Calculated band gap and volume per atom of crystals with the half-Heusler structure that contain platinum

In this section we turn to 7 crystals with the half-Heusler structure that contain platinum, whose band gap and volume per atom were calculated with PBE using GPAW 26.7.0 and are set out in the table below.

```
crystal	band gap (eV)	volume per atom (Å³)
CoPtSi	0.00	14.0
TiPtSi	0.87	17.1
PtMoSi	0.00	17.3
AlGaPt	0.00	17.8
ZrPtSi	1.31	19.2
ZrPtGe	1.17	19.8
ZrPtSn	0.94	21.9
```

The band gap decreases throughout the series ZrPtSi 1.31 eV, ZrPtGe 1.17 eV, ZrPtSn 0.94 eV, in which one element descends its group of the periodic table. The band gap broadly follows the volume per atom, so that crystals whose volume per atom is larger tend to have a band gap that is larger too. A departure from this tendency is seen for AlGaPt and TiPtSi. Of the two, AlGaPt has the larger volume per atom, 17.8 Å³ compared with 17.1 Å³, whereas its band gap, 0.00 eV, is smaller than the 0.87 eV of TiPtSi. The 3 crystals that contain zirconium have a mean band gap of 1.14 eV, whereas the others average 0.22 eV.